## Calculated mean nearest-neighbour distance and density for crystals of space group P3m1

For 11 crystals of space group P3m1, we calculated the mean nearest-neighbour distance and density with LDA in VASP 6.6.1, and the results are collected below. No calculation is needed for the mean atomic mass, which is fixed by the chemical formula.

```
crystal      mean nearest-neighbour distance (Å)  mean atomic mass (u)  density (g/cm³)
TiWN                                      2.0630                 81.90             11.6
Co2NiSn2                                  2.4347                 82.80              9.4
Co2NiSi2                                  2.2532                 46.55              6.8
Al3CuAg                                   2.4823                 50.47              5.4
GaInB2Sb2P2                               2.1606                 63.95              5.4
Al3In3As2N4                               2.0997                 52.61              5.4
Zr2TiSe3S3                                2.5300                 62.60              4.9
Al4InBN6                                  1.8178                 26.47              4.3
Si2Sn                                     2.4446                 58.29              4.0
AlBAsN                                    2.0648                 31.68              3.9
Ti3SnO8                                   1.7967                 32.53              2.2
```

On the whole, crystals with a higher mean atomic mass also have a higher density, though the trend is not strict. Comparing Zr2TiSe3S3 and Co2NiSi2 shows an exception. The mean atomic mass is higher for Zr2TiSe3S3 (62.60 u) than for Co2NiSi2 (46.55 u). The density, however, is lower for Zr2TiSe3S3 (4.9 g/cm³) than for Co2NiSi2 (6.8 g/cm³). Zr2TiSe3S3 has heavier atoms than Co2NiSi2 but is less dense. The reason is the volume per atom, which is 21.10 Å³ for Zr2TiSe3S3 and 11.29 Å³ for Co2NiSi2. The same happens with Si2Sn and Al3CuAg: Si2Sn has the higher mean atomic mass (58.29 u vs 50.47 u), while its density (4.0 g/cm³) is lower than that of Al3CuAg (5.4 g/cm³). Why is Si2Sn less dense than Al3CuAg when its atoms are heavier? Its volume per atom is 24.09 Å³, against 15.59 Å³ for Al3CuAg, and that is what decides it. The density is highest for TiWN and lowest for Ti3SnO8, at 11.6 g/cm³ and 2.2 g/cm³ respectively. Whether all of these crystals can be made is not something these calculations show. Some of them have only ever been modelled.